Table of formation energy and volume per atom for crystals that contain tungsten

Using the unnamed code and PBEsol, we calculated the formation energy and volume per atom for 15 crystals that contain tungsten, and the table shows the results.

| crystal | structure | formation energy (eV/atom) | volume per atom (Å³) |
|---|---|---|---|
| YbHfWO6 | P4mm | -2.8860 | 13.50 |
| Hf4W2SiGeO16 | P-4m2 | -2.5839 | 11.92 |
| Ba2ZnWO6 | Fm-3m | -2.5442 | 13.19 |
| WMoO4 | Pc | -2.0335 | 10.94 |
| WO2 | P4_2/mnm | -1.9569 | 10.93 |
| NaWO2 | R-3m | -1.6251 | 10.24 |
| WTeO6 | R-3 | -1.5215 | 12.27 |
| WP2 | Cmc2_1 | -0.4916 | 14.47 |
| TiAlWC | P-3m1 | -0.4347 | 13.24 |
| Pt2W | Cmcm | -0.3675 | 15.01 |
| WSiGe | Cm | -0.2202 | 14.13 |
| W4Si3Ge5 | Imm2 | -0.1653 | 14.32 |
| Ta3WMo2 | P4/mmm | -0.1614 | 16.38 |
| Al5W | R32 | -0.1474 | 15.16 |
| Nb5W2 | I4/mmm | -0.0286 | 16.87 |

Look down the table and a trend appears: crystals whose volume per atom is larger usually have a formation energy that is higher. YbHfWO6 and NaWO2 go against this trend. YbHfWO6 has the larger volume per atom (13.50 Å³ against 10.24 Å³), yet its formation energy is lower, at -2.8860 eV/atom against -1.6251 eV/atom. With 13.50 Å³ and 13.24 Å³, YbHfWO6 and TiAlWC are almost twins in volume per atom. Their formation energy is another matter: -2.8860 eV/atom for YbHfWO6, -0.4347 eV/atom for TiAlWC. Among the 7 crystals that contain oxygen, the mean volume per atom is 11.86 Å³. The remaining crystals average 14.95 Å³. Of all the crystals here, Nb5W2 has the largest volume per atom (16.87 Å³) and NaWO2 the smallest (10.24 Å³).